# The c-axis Drude plasma energy and electron–phonon coupling constant of crystals that contain silicon

This table holds calculated c-axis Drude plasma energy and electron–phonon coupling constant for 6 crystals that contain silicon. The method was r2SCAN, run in the unnamed plane-wave code.

| crystal | structure | c-axis Drude plasma energy (eV) | electron–phonon coupling λ |
|---|---|---|---|
| Ir3Si2 | P-3m1 | 6.0 | 0.170 |
| Nb2Si | CdI2 type | 4.4 | 0.442 |
| WMoSiGe | P3m1 | 4.3 | 0.236 |
| NbMoSi4 | P4/mmm | 2.3 | 0.215 |
| W2SiGe | P-6m2 | 4.6 | 0.206 |
| SiTe2 | CdI2 type | 1.1 | 0.985 |

The electron–phonon coupling constant tends to fall as the c-axis Drude plasma energy rises. It is mostly smaller where the c-axis Drude plasma energy is higher. Check Nb2Si and NbMoSi4 for yourself. Nb2Si has the higher c-axis Drude plasma energy (4.4 eV, against 2.3 eV for NbMoSi4), yet its electron–phonon coupling constant (0.442) is larger than that of NbMoSi4 (0.215). Ir3Si2 has the highest c-axis Drude plasma energy in the table, at 6.0 eV. SiTe2 has the lowest, at 1.1 eV.